Calculations with WC in GPAW gave the density of states near the Fermi level and maximum atomic spin moment of the 6 films that contain cobalt listed here. All structures used here had been relaxed beforehand with PBEsol.

```
crystal        crystal structure                     film  DOS within 0.2 eV of the Fermi level (states/eV per atom)  max. spin moment of an atom (μB)
Co10B3C2(101)                  –    8 Å, C at the surface                                                        1.2                              1.15
Co3Pd2(001)                    –   8 Å, Pd at the surface                                                        1.2                              1.94
FeCo(010)                      –  12 Å, Fe at the surface                                                        1.0                              2.75
FeCoB(010)                  Ima2                    5.0 Å                                                        0.9                              2.48
AlCoCu(110)         half-Heusler                    9.7 Å                                                        0.8                              1.06
TiCoO3(0001)                 R-3                   13.8 Å                                                        0.6                              2.50
```

Comparing maximum atomic spin moment with density of states near the Fermi level for these crystals gave no clear tendency in either direction. FeCoB(010) and TiCoO3(0001) had nearly the same maximum atomic spin moment (2.48 μB and 2.50 μB), but their density of states near the Fermi level differed clearly (0.9 states/eV per atom against 0.6 states/eV per atom). Of all entries, the maximum atomic spin moment of FeCo(010) was largest (2.75 μB), and that of AlCoCu(110) was smallest (1.06 μB).